Computed density and mean nearest-neighbour distance, crystals of space group Pm-3m

The table lists the density and mean nearest-neighbour distance of 13 crystals of space group Pm-3m, calculated with vdW-DF3-opt2 in Quantum ESPRESSO. The mean atomic mass needs no calculation of the crystal. The formula gives it.

```
crystal,density (g/cm³),mean atomic mass (u),mean nearest-neighbour distance (Å)
Al4PN3,3.563,22.62,2.19
Al4P3N,3.076,26.86,2.44
P,3.497,30.97,2.45
Sc3AlO,3.578,35.57,2.36
Zn3CdO4,7.089,46.57,2.22
Sc3InO,5.155,53.14,2.39
ZnCd3O4,7.700,58.33,2.33
Y3MgO,4.612,61.40,2.60
Ca3SnSe4,4.447,69.35,2.96
Y4O,5.240,74.32,2.65
CaSn3Se4,5.508,89.01,2.99
La3MgO,5.761,91.41,2.75
La4O,6.892,114.33,2.80
```

Of these, CaSn3Se4 has the largest mean nearest-neighbour distance (2.99 Å) and Al4PN3 the smallest mean nearest-neighbour distance (2.19 Å). As a tendency, the mean nearest-neighbour distance is larger where the mean atomic mass is higher. ZnCd3O4 and P go against it. Although the mean atomic mass of ZnCd3O4 (58.33 u) is higher than that of P (30.97 u), its mean nearest-neighbour distance (2.33 Å) is smaller than the 2.45 Å of P.